### Results for point defects in crystals that contain oxygen: gap between filled and empty levels and maximum atomic spin moment

This table gives the gap between filled and empty levels and maximum atomic spin moment of 11 point defects in crystals that contain oxygen. The values are results of calculations with AM05 in Quantum ESPRESSO. Before these calculations, all structures were relaxed with PBEsol.

```
crystal	crystal structure	defect	gap between filled and empty levels (eV)	max. spin moment of an atom (μB)
HfSnO4	Cmmm	N-doped, cell of 24 atoms	0.65	0.7
LuYO2F2	R3m	Se-doped, cell of 24 atoms	0.00	0.6
AlBO3	R-3c	Ge-doped, cell of 40 atoms	0.45	0.1
WO3	ReO3 type	H interstitial, cell of 33 atoms	0.06	0.7
SrBi2O6	P-31m	N-doped, cell of 27 atoms	0.90	0.8
ZrHf3O8	Pmm2	6.25% N	0.12	0.5
ZrHfO4	P-4m2	25% Bi	0.08	0.1
Ba5SrO6	C2/m	Ba vacancy (site 1 of 3), cell of 23 atoms	0.00	0.3
LaYNb2O8	C2	Mo-doped, cell of 24 atoms	0.03	0.4
Ba2MgB2O6	R-3m	12.5% Si	0.77	0.1
Sr2ZrTiO6	I4/m	16.7% N	0.00	0.5
```

For these crystals, the gap between filled and empty levels and the maximum atomic spin moment appear to be unrelated.